8 point defects in crystals that contain carbon, distance to the site's neighbours and density of states near the Fermi level. All values calculated with PBE in VASP 6.6.1.

```
crystal	crystal structure	defect	mean distance to neighbours (Å)	DOS within 0.4 eV of the Fermi level (states/eV per atom)
LiB2C4	Cmmm	N-doped, cell of 28 atoms	1.4782	0.102
TiMo3CN3	P3m1	16.7% F	2.3173	0.454
YCI	–	25% Cl, sheet	1.9821	0.274
Nb2AlC	R-3m	25% Ga	3.0231	0.527
Si2GeC	P3m1	12.5% B	2.0592	0.117
TaPC2	–	Sb-doped, sheet, cell of 32 atoms	2.1850	0.281
ScTaInC	P-6m2	25% Pb	3.2246	0.340
ZrTiC2	R-3m	7.14% P	2.4323	0.188
```

ScTaInC with 25% Pb has the largest distance to the site's neighbours in the table (3.2246 Å), N-doped LiB2C4 the smallest (1.4782 Å). In most cases, the larger the distance to the site's neighbours, the higher the density of states near the Fermi level. ZrTiC2 with 7.14% P and Sb-doped TaPC2 depart from this. The distance to the site's neighbours of ZrTiC2 with 7.14% P is larger (2.4323 Å against 2.1850 Å), but its density of states near the Fermi level is lower (0.188 states/eV per atom against 0.281 states/eV per atom).